For 7 films that contain tellurium, the surface energy and mean nearest-neighbour distance were calculated with SevenNet-0, using SevenNet 0.13.0, and are collected in the table below.

| crystal | crystal structure | film | surface energy (J/m²) | mean nearest-neighbour distance (Å) |
|---|---|---|---|---|
| BaTe(110) | rock salt | 14.8 Å | 0.377 | 3.42 |
| MgCd3Te2Se2(11-20) | P3m1 | 6.8 Å | 0.214 | 2.67 |
| Zn2TeSe(11-20) | P3m1 | 8.4 Å | 0.182 | 2.49 |
| Nb4AlTe8(001) | F-43m | 11.2 Å | 0.162 | 2.71 |
| Zn2CrTe3(010) | Imm2 | 13.2 Å | 0.148 | 2.66 |
| Cd2TeSe(11-20) | P3m1 | 4.5 Å | 0.135 | 2.65 |
| In2TeSe(110) | P4/mmm | 15.3 Å | 0.073 | 2.94 |

With 0.377 J/m², the surface energy of BaTe(110) is the highest in the table. The surface energy of In2TeSe(110), 0.073 J/m², is the lowest. The mean nearest-neighbour distance does not rise or fall with the surface energy in any consistent manner here.